Calculated volume per atom, net spin moment per atom and formation energy of crystals that contain vanadium

The volume per atom, net spin moment per atom and formation energy below were calculated for 7 crystals that contain vanadium with PBE, using VASP.

\begin{tabular}{lrrrr}
\hline
crystal & structure & volume per atom (Å³) & net moment per atom (μB) & formation energy (eV/atom) \\
\hline
Cs2VBiO4 & C2 & 25.56 & 0.250 & -1.58 \\
VInPt & Amm2 & 17.15 & 0.000 & -0.18 \\
LuV4Al4Fe4 & I4/mmm & 14.03 & 0.390 & -0.28 \\
V4Co4Ge7 & I4/mmm & 13.39 & 0.000 & -0.23 \\
V4Ni4Si7 & I4/mmm & 12.28 & 0.045 & -0.51 \\
VOs6B3 & Cm & 11.73 & 0.000 & -0.09 \\
VCrIrB2 & Cmcm & 10.03 & 0.156 & -0.54 \\
\hline
\end{tabular}

A larger net spin moment per atom tends to go with a lower formation energy. Compare LuV4Al4Fe4 with VCrIrB2. With 0.390 μB, LuV4Al4Fe4 has the larger net spin moment per atom (against 0.156 μB), yet its formation energy of -0.28 eV/atom is higher than the -0.54 eV/atom of VCrIrB2.

As a rule, PBE slightly overestimates volumes and so slightly underestimates densities.